**Crystals that contain bromine: calculated minimum direct gaps**

The following table summarizes calculated minimum direct gaps for 12 crystals that contain bromine. The calculations employed LDA as implemented in FLEUR MaX-R8.1. Structural relaxation preceded the present calculations and was carried out with rev-vdW-DF2. The mean atomic mass requires no calculation and is obtained from the chemical formula.

```
crystal   structure  minimum direct gap (eV)  mean atomic mass (u)
PbIBr           R3m                    2.201                   138
PbBr2        P6_3mc                    2.294                   122
PbBr2     CdI2 type                    2.285                   122
PbBr2          Cmce                    2.338                   122
PbBr2          R-3m                    2.311                   122
BiBr3        P2_1/c                    2.514                   112
SnPbBr4        C2/m                    2.002                   108
PbBrF        P4/nmm                    2.372                   102
SrIBr          P3m1                    3.698                    98
InBr           Cmcm                    1.159                    97
CdGe2Br6      P-3m1                    2.095                    82
LiBr         I4/mmm                    4.541                    43
```

Of all entries, LiBr shows the largest minimum direct gap, 4.541 eV, whereas the minimum direct gap of InBr, 1.159 eV, is the smallest. No consistent trend connects the minimum direct gap with the mean atomic mass in the present data.